Table of transverse speed of sound, lattice parameter a and shear modulus: crystals with the hcp structure

Using UPET at the PET-OMat-S level, I obtained the transverse speed of sound, lattice parameter a and shear modulus of 8 crystals with the hcp structure, as listed below.

```
crystal  transverse speed of sound (km/s)  a (Å)  shear modulus (GPa)
Au                                   0.84   2.92                 12.9
Rb                                   1.04   5.06                  1.7
Ag                                   1.57   2.94                 24.6
Zr                                   2.10   3.24                 28.4
Al                                   2.24   2.82                 13.7
Ni                                   2.93   2.48                 77.3
Os                                   3.31   2.76                240.7
Ru                                   3.81   2.72                176.9
```

In most cases, the crystal with the higher shear modulus also has the higher transverse speed of sound. The tendency does not hold for Au and Rb: although the shear modulus of Au (12.9 GPa) is higher than that of Rb (1.7 GPa), the transverse speed of sound of Au (0.84 km/s) is lower than that of Rb (1.04 km/s). In this table Os has the highest shear modulus, 240.7 GPa, and Rb the lowest, 1.7 GPa.